### Calculated effective hole mass, volume per atom and effective electron mass for crystals that contain arsenic

The table below lists effective hole mass, volume per atom and effective electron mass for 9 crystals that contain arsenic, all calculated with r2SCAN in VASP.

```
crystal,structure,hole mass (mₑ),volume per atom (Å³),electron mass (mₑ)
AlIn2AsP2,Cm,0.22,24.6,0.10
Al6Sb5As,Cm,0.22,28.4,0.18
Ga2In2AsP3,Amm2,0.17,23.5,0.09
Ga3As2P,Imm2,0.16,21.9,0.08
Al3GaIn2Sb2As4,Cm,0.15,26.7,0.07
Ga4In2SbAs3P2,P1,0.12,24.6,0.05
AlIn2SbAs2,Imm2,0.09,28.7,0.04
AlIn6As6P,Cm,0.09,27.2,0.04
Ga2In3As5,C2,0.08,26.0,0.02
```

Roughly speaking, effective hole mass follows effective electron mass: a larger effective electron mass mostly goes with a larger effective hole mass.